# Crystals of two elements compared by formation energy, Drude plasma energy and phonon-limited resistivity at 300 K

This brief covers 9 crystals of two elements. For each, it gives formation energy, Drude plasma energy and phonon-limited resistivity at 300 K. The values come from PBEsol calculations run in the unnamed code.

| crystal | formation energy (eV/atom) | Drude plasma energy (eV) | resistivity from phonons at 300 K (μΩ cm) |
|---|---|---|---|
| MgCu2 (cubic Laves) | -0.135 | 7.5 | 4.6 |
| PtIr (R-3m) | 0.088 | 8.5 | 7.8 |
| IrMo (Pmma) | -0.345 | 7.0 | 10.1 |
| AuSn (P2_1/m) | -0.189 | 8.2 | 12.0 |
| CuW (P4/mmm) | 0.353 | 7.4 | 12.4 |
| CuIr (Pmmn) | 0.125 | 5.2 | 17.2 |
| AuPd3 (Pmm2) | 0.000 | 4.9 | 18.4 |
| Au2Sn (I4/mcm) | -0.089 | 6.5 | 19.0 |
| NiRu2 (P-62m) | 0.110 | 4.7 | 24.0 |

Sorting by phonon-limited resistivity at 300 K roughly reverses the order by Drude plasma energy. The crystals with a higher phonon-limited resistivity at 300 K mostly show a lower Drude plasma energy. PtIr and MgCu2 form an exception. PtIr has a higher phonon-limited resistivity at 300 K (7.8 μΩ cm against 4.6 μΩ cm). Its Drude plasma energy is higher all the same (8.5 eV against 7.5 eV). PtIr has the highest Drude plasma energy in the table: 8.5 eV. NiRu2 has the lowest: 4.7 eV.